## Calculated formation energy, density and lattice parameter a for crystals of space group I-4 that contain hydrogen

Below are the formation energy, density and lattice parameter a for 9 crystals of space group I-4 that contain hydrogen, calculated with PET-MAD-S 1.6 as implemented in UPET. The mean atomic mass in the table is not a calculated result but follows directly from the formula.

| crystal | formation energy (eV/atom) | density (g/cm³) | mean atomic mass (u) | a (Å) |
|---|---|---|---|---|
| YScAg2H8 | -0.246 | 4.8 | 29.8 | 4.8928 |
| Li3AgH8N4 | -0.387 | 2.3 | 12.0 | 4.9761 |
| YInAg2H8 | 0.077 | 5.4 | 35.6 | 4.9765 |
| YAlAg2H8 | -0.029 | 4.5 | 28.3 | 4.9769 |
| YGaAg2H8 | 0.025 | 5.0 | 31.9 | 5.0018 |
| Li3TlH8N4 | -0.390 | 2.8 | 18.1 | 5.0800 |
| KLi3H8N4 | -0.505 | 1.2 | 7.8 | 5.0810 |
| Li8PH2N | -0.486 | 1.2 | 8.5 | 5.1406 |
| HfTiV4H8 | -0.277 | 6.8 | 31.3 | 5.1661 |

On the whole, a higher mean atomic mass goes along with a higher density in this set. This does not hold for YInAg2H8 and HfTiV4H8: the mean atomic mass of YInAg2H8 is higher (35.6 u compared with 31.3 u), but its density is lower, 5.4 g/cm³ against 6.8 g/cm³. What makes YInAg2H8 the less dense crystal, despite its heavier atoms, is its volume per atom of 10.95 Å³, compared with 7.68 Å³ for HfTiV4H8. Since density is mean atomic mass over volume per atom, the larger volume is the reason.